**Table of net spin moment per atom, Fermi velocity and volume per atom for crystals of space group R3m**

Calculated net spin moment per atom, Fermi velocity and volume per atom are given for 6 crystals of space group R3m. The calculations used PBE and were run in CP2K.

```
crystal  net moment per atom (μB)  mean Fermi velocity (×10⁵ m/s)  volume per atom (Å³)
HfCrCN                       0.65                            3.42                10.658
HfCrNO                       0.25                            2.54                10.533
TaCrCN                       0.50                            5.37                10.031
CaNiPI                       0.09                            2.34                27.456
Mn2TeS                       2.47                            1.55                26.958
VGe2Pb                       0.61                            3.67                22.368
```

In general, the Fermi velocity is lower where the volume per atom is larger. The relation is a tendency, not a rule. VGe2Pb and HfCrNO do not follow this tendency. VGe2Pb has the larger volume per atom (22.368 Å³ against 10.533 Å³), but its Fermi velocity (3.67 ×10⁵ m/s) is higher than that of HfCrNO (2.54 ×10⁵ m/s).

Of the crystals listed, TaCrCN has the highest Fermi velocity, at 5.37 ×10⁵ m/s, and Mn2TeS the lowest, at 1.55 ×10⁵ m/s. For the 3 crystals in the table that contain chromium, the Fermi velocity averages 3.78 ×10⁵ m/s. The remaining crystals average 2.52 ×10⁵ m/s.